Point defects in crystals that contain nitrogen and their calculated distance to the site's neighbours, change in volume per atom and density of states near the Fermi level

Listed below are the distance to the site's neighbours, change in volume per atom and density of states near the Fermi level of 7 point defects in crystals that contain nitrogen. The numbers come from calculations with r2SCAN as the method and the unnamed code as the code.

\begin{tabular}{lrrrrr}
\hline
crystal & crystal structure & defect & mean distance to neighbours (Å) & change in volume (\%) & DOS within 0.4 eV of the Fermi level (states/eV per atom) \\
\hline
W2MoN3 & R32 & 25\% Ta & 2.19 & 1.0 & 0.491 \\
Nb5C2N3 & P-6m2 & 5\% Ti & 2.23 & -0.4 & 0.436 \\
Zr2Ti3N5 & R-3m & 5\% O & 2.24 & 0.2 & 0.379 \\
ZrN & rock salt & Mo-doped, cell of 32 atoms & 2.31 & -1.0 & 0.316 \\
ZrHf2Ta3N6 & P3m1 & 8.33\% Nb & 2.24 & 0.1 & 0.289 \\
ZrHf5CN5 & Cm & O-doped, cell of 48 atoms & 2.36 & -0.2 & 0.281 \\
NbN & WC type & Y-doped, cell of 36 atoms & 2.33 & 1.5 & 0.258 \\
\hline
\end{tabular}

The density of states near the Fermi level and the distance to the site's neighbours move mostly in opposite directions: a higher density of states near the Fermi level usually goes with a smaller distance to the site's neighbours. Compare Mo-doped ZrN with ZrHf2Ta3N6 with 8.33% Nb: although Mo-doped ZrN has the higher density of states near the Fermi level, 0.316 states/eV per atom as opposed to 0.289 states/eV per atom, its distance to the site's neighbours (2.31 Å) is larger than that of ZrHf2Ta3N6 with 8.33% Nb (2.24 Å). The largest distance to the site's neighbours in this set belongs to O-doped ZrHf5CN5 (2.36 Å) and the smallest to W2MoN3 with 25% Ta (2.19 Å).